## Table of formation energy, minimum optical phonon frequency and mean nearest-neighbour distance for crystals with the cubic Laves structure

Here are 10 crystals with the cubic Laves structure. The formation energy, minimum optical phonon frequency and mean nearest-neighbour distance in each row come from LDA calculations run in SIESTA 5.4.2.

| crystal | formation energy (eV/atom) | min. optical phonon at Γ (cm⁻¹) | mean nearest-neighbour distance (Å) |
|---|---|---|---|
| Cu2Ag | 0.0706 | 87.08 | 2.53 |
| TiZn2 | -0.2688 | 103.45 | 2.59 |
| TiV2 | 0.0880 | -108.93 | 2.60 |
| NaCu2 | 0.1518 | 136.55 | 2.61 |
| HfIr2 | -0.6880 | -91.82 | 2.72 |
| HfMo2 | -0.1549 | 141.51 | 2.78 |
| HfW2 | -0.1547 | 132.14 | 2.80 |
| ZnAu2 | 0.2593 | -74.84 | 2.81 |
| SrRh2 | -0.3050 | 98.43 | 2.83 |
| NaAg2 | -0.0561 | 61.81 | 2.90 |

The minimum optical phonon frequency ranges from -108.93 cm⁻¹ for TiV2 up to 141.51 cm⁻¹ for HfMo2. No clear link between the minimum optical phonon frequency and the formation energy shows up in these rows. One thing to read off this table: a negative frequency here is an imaginary frequency written with a minus sign. Where one appears, the structure is not stable in this form.